**Outward shift of the neighbours and defect formation energy of tantalum vacancies: calculated values**

For 7 tantalum vacancies I computed the outward shift of the neighbours and defect formation energy with PBEsol in VASP. The table gives the results.

| crystal | crystal structure | defect | mean outward shift of neighbours (Å) | defect formation energy (eV) |
|---|---|---|---|---|
| TaNbN2 | P-3m1 | Ta vacancy, cell of 31 atoms | 0.04 | 1.767 |
| LaYTa2O8 | C2 | Ta vacancy (site 1 of 2), cell of 23 atoms | 0.28 | 17.145 |
| TaNbC2 | P-6 | Ta vacancy (site 1 of 3), cell of 35 atoms | 0.40 | 6.748 |
| TaSbO5 | Amm2 | Ta vacancy, cell of 27 atoms | 0.07 | 17.770 |
| HfTa2C3 | P2/m | Ta vacancy (site 2 of 3), cell of 23 atoms | 0.07 | 5.496 |
| TaAs2 | C2/m | Ta vacancy, cell of 35 atoms | -0.01 | 2.417 |
| TaWMo2N4 | P2/m | Ta vacancy, cell of 31 atoms | 0.00 | 1.801 |

As a tendency, I see a higher defect formation energy in the crystals whose outward shift of the neighbours is larger. Compared with the Ta vacancy in TaAs2, the Ta vacancy in TaNbN2 has a larger outward shift of the neighbours (0.04 Å against -0.01 Å) and still a defect formation energy that is lower (1.767 eV against 2.417 eV). The Ta vacancy in TaNbC2 likewise does not follow the tendency when compared with the Ta vacancy in TaSbO5. Its outward shift of the neighbours is larger (0.40 Å versus 0.07 Å), but its defect formation energy is lower (6.748 eV versus 17.770 eV). The Ta vacancy in TaNbC2 has the largest outward shift of the neighbours in the table (0.40 Å), and the Ta vacancy in TaAs2 has the smallest outward shift of the neighbours (-0.01 Å). Each defect is neutral, and its energy assumes that atoms are exchanged with the pure elements.